### A table of bulk modulus, volume per atom and density for crystals of space group Pm

For 12 crystals of space group Pm, the bulk modulus, volume per atom and density were computed with PET-OMat-S in UPET, and the results appear in the table.

| crystal | bulk modulus (GPa) | volume per atom (Å³) | density (g/cm³) |
|---|---|---|---|
| Cs3K9In2As6 | 12.4 | 36.6 | 3.246 |
| In3BSb4 | 44.1 | 31.2 | 5.596 |
| TiNiW2Ge8 | 114.4 | 16.3 | 8.955 |
| ZrTa3Si3Ge | 167.4 | 16.3 | 10.082 |
| Nb2FeCoS2 | 136.1 | 15.1 | 6.679 |
| HfGe5N8 | 150.3 | 13.5 | 5.762 |
| TiNb5Cr2C4 | 211.2 | 13.0 | 7.062 |
| Al4PN3 | 145.1 | 12.7 | 2.951 |
| Zr3Hf3C2N4 | 235.5 | 12.2 | 10.075 |
| ZrHf2CN2 | 239.8 | 12.1 | 11.141 |
| ScAl3Ga4N8 | 169.0 | 11.7 | 4.593 |
| Fe3OsB4 | 238.0 | 8.6 | 9.651 |

The bulk modulus ranged from 12.4 GPa for Cs3K9In2As6 to 239.8 GPa for ZrHf2CN2. Where the volume per atom was larger, the bulk modulus was usually lower. Not every pair followed this tendency. ZrTa3Si3Ge had the larger volume per atom (16.3 Å³ against 12.7 Å³ for Al4PN3), yet its bulk modulus was higher: 167.4 GPa against 145.1 GPa. Zr3Hf3C2N4 and ScAl3Ga4N8 likewise went against the trend. With 12.2 Å³, Zr3Hf3C2N4 had a larger volume per atom than ScAl3Ga4N8 with 11.7 Å³, while the bulk modulus of Zr3Hf3C2N4, 235.5 GPa, was higher than that of ScAl3Ga4N8, 169.0 GPa. For the 3 crystals that contain carbon, the average bulk modulus was 228.8 GPa. The remaining crystals averaged 130.8 GPa.